# Films that contain germanium: calculated surface energy relative to the bulk and H2, ionisation energy, electron affinity and band gap

We collect here the surface energy relative to the bulk and H2, ionisation energy, electron affinity and band gap of 7 films that contain germanium. Each value was computed with PBE using the unnamed code.

| crystal | crystal structure | film | surface energy against bulk and H2 (J/m²) | ionisation energy (eV) | electron affinity (eV) | band gap (eV) |
|---|---|---|---|---|---|---|
| SiGe(10-10) | R-3m | 4.6 Å, H-capped | 0.3 | 5.074 | 3.08 | 2.00 |
| Ge3Sn(11-20) | R3m | 4.2 Å, H-capped | 0.3 | 4.951 | 3.41 | 1.54 |
| SiGeSn(010) | Cm | 6.3 Å, H-capped | 0.3 | 4.764 | 3.40 | 1.37 |
| GeSn3(11-20) | P3m1 | 6.8 Å, H-capped | 0.4 | 4.991 | 3.81 | 1.18 |
| Ge4Sn(100) | C2/m | 6.1 Å, H-capped | 0.4 | 4.785 | 3.69 | 1.09 |
| SiGe6(100) | C2/m | 16.3 Å, H-capped | 0.4 | 4.449 | 3.89 | 0.56 |
| GeSn(11-20) | R-3m | 8.8 Å, H-capped | 0.3 | 4.521 | 4.29 | 0.23 |

Where the ionisation energy is higher, the band gap is usually larger as well. GeSn3(11-20) runs against this tendency when compared with Ge3Sn(11-20). Its ionisation energy is higher, with 4.991 eV as opposed to 4.951 eV. Its band gap, however, is smaller, with 1.18 eV as opposed to 1.54 eV. The ionisation energy ranges from 4.449 eV for SiGe6(100) to 5.074 eV for SiGe(10-10).